Overview of the calculated substitution energy and maximum gap near the Fermi level of carbon-doped crystals that contain nitrogen

The substitution energy and maximum gap near the Fermi level reported here for 10 carbon-doped crystals that contain nitrogen are calculated values. They were obtained with Quantum ESPRESSO, using PBEsol.

```
crystal,crystal structure,defect,substitution energy (eV),max. gap near the Fermi level (eV)
YSc2InN4,I4/mmm,"C-doped, cell of 32 atoms",3.7,0.26
ScAlN2,R-3m,"C-doped, cell of 28 atoms",4.3,0.44
Mg3VN3,Cmcm,"C-doped, cell of 28 atoms",3.1,0.47
Hf3Ge3N8,R3,"C-doped, cell of 28 atoms",2.2,0.70
InAlN2,Cm,"C-doped, +1% biaxial strain in the (10-10) plane, cell of 32 atoms",3.9,0.98
Ga4InN5,I-4,"C-doped, cell of 30 atoms",3.6,1.04
NaNO2,Imm2,"C-doped, cell of 32 atoms",-0.8,1.31
GaN,wurtzite,"C-doped, cell of 36 atoms",3.7,1.77
AlGa5N6,P3m1,"C-doped, cell of 48 atoms",3.6,1.81
GaAlN2,Pmn2_1,"C-doped, cell of 32 atoms",4.2,2.42
```

With 4.3 eV, C-doped ScAlN2 has the highest substitution energy of all crystals in the table, whereas the substitution energy of C-doped NaNO2 is lowest, at −0.8 eV. No clear relation between the substitution energy and the maximum gap near the Fermi level is apparent in this table. A mean substitution energy of 4.0 eV is obtained for the 4 crystals that contain aluminium, compared with 2.6 eV for the rest.

Neutral defects were assumed throughout. The energies correspond to atoms being exchanged with the pure elements.